We calculated the minimum optical phonon frequency and Debye temperature for 8 crystals that contain nickel with PET-OMat-S in UPET 0.3.1, and the results are listed below.

<table>
<tr><th>crystal</th><th>min. optical phonon at Γ (cm⁻¹)</th><th>elastic Debye temperature (K)</th></tr>
<tr><td>In3CoNi2 (Cmmm)</td><td>73.72</td><td>305.88</td></tr>
<tr><td>Fe2Ni2PdPt3 (Pmm2)</td><td>85.22</td><td>336.41</td></tr>
<tr><td>ZrHfAl2Ni2 (P-62m)</td><td>−25.99</td><td>367.69</td></tr>
<tr><td>TiAlCoNi (Pmmm)</td><td>136.69</td><td>435.86</td></tr>
<tr><td>FeCo2Ni (Pmm2)</td><td>132.48</td><td>454.81</td></tr>
<tr><td>FeNi3S8 (R-3)</td><td>138.68</td><td>506.50</td></tr>
<tr><td>Co4NiSi10 (C2/m)</td><td>120.66</td><td>509.98</td></tr>
<tr><td>Fe2CoNiB4 (Pm)</td><td>190.93</td><td>712.71</td></tr>
</table>

Of all the crystals in the table, Fe2CoNiB4 has the highest Debye temperature, 712.71 K, and In3CoNi2 has the lowest, 305.88 K. Crystals with a higher minimum optical phonon frequency mostly have a higher Debye temperature as well. The trend is not followed by TiAlCoNi and Co4NiSi10. The minimum optical phonon frequency of TiAlCoNi is higher (136.69 cm⁻¹, against 120.66 cm⁻¹ for Co4NiSi10), while the Debye temperature of TiAlCoNi, at 435.86 K, is lower than the 509.98 K of Co4NiSi10.

Phonon tables like this one list imaginary frequencies as negative values. Whenever one appears, the structure is not stable in this form.